This table lists defect formation energy, outward shift of the neighbours and maximum shift of a host atom for 8 point defects in crystals that contain germanium. All values were calculated with PET-OMat-S in UPET 0.3.1.

```
crystal     crystal structure                                                                          defect  defect formation energy (eV)  mean outward shift of neighbours (Å)  max. shift of a host atom (Å)
Co3PtSi3Ge                 R3                                             Co-on-Pt antisite, cell of 32 atoms                         -0.49                                -0.072                          0.124
Si3Ge3C2                  R3m                              Si-on-Ge antisite (next to 4 Si), cell of 32 atoms                         -0.26                                -0.035                          0.035
SiGe5                      Cm  Ge-on-Si antisite, +1.5% biaxial strain in the (11-20) plane, cell of 24 atoms                         -0.01                                 0.041                          0.049
Ge2TeSe2S                   –                                       Te-on-S antisite, sheet, cell of 36 atoms                          0.20                                 0.187                          0.574
GeBi2Te4                    –                       Bi-on-Te antisite (next to 3 Ge), sheet, cell of 28 atoms                          0.91                                 0.029                          0.192
Ti2SiGe                  P2/m    Ge-on-Ti antisite, +1.5% biaxial strain in the (001) plane, cell of 24 atoms                          1.79                                 0.035                          0.246
Si3Ge                   P-4m2                                     Si vacancy (next to 4 Si), cell of 63 atoms                          3.37                                -0.391                          0.406
Si4GeC3                P6_3mc                                      Si vacancy (site 1 of 2), cell of 31 atoms                          3.79                                 0.266                          0.440
```

The maximum shift of a host atom ranges from 0.035 Å for the Si-on-Ge antisite in Si3Ge3C2 to 0.574 Å for the Te-on-S antisite in Ge2TeSe2S. Crystals with a higher defect formation energy mostly have a larger maximum shift of a host atom as well. The Ge-on-Ti antisite in Ti2SiGe and the Te-on-S antisite in Ge2TeSe2S are one exception to this. The defect formation energy of the Ge-on-Ti antisite in Ti2SiGe is higher (1.79 eV against 0.20 eV). Its maximum shift of a host atom is smaller (0.246 Å against 0.574 Å). Each defect energy assumes exchange of atoms with the pure elements. No charged defects are considered.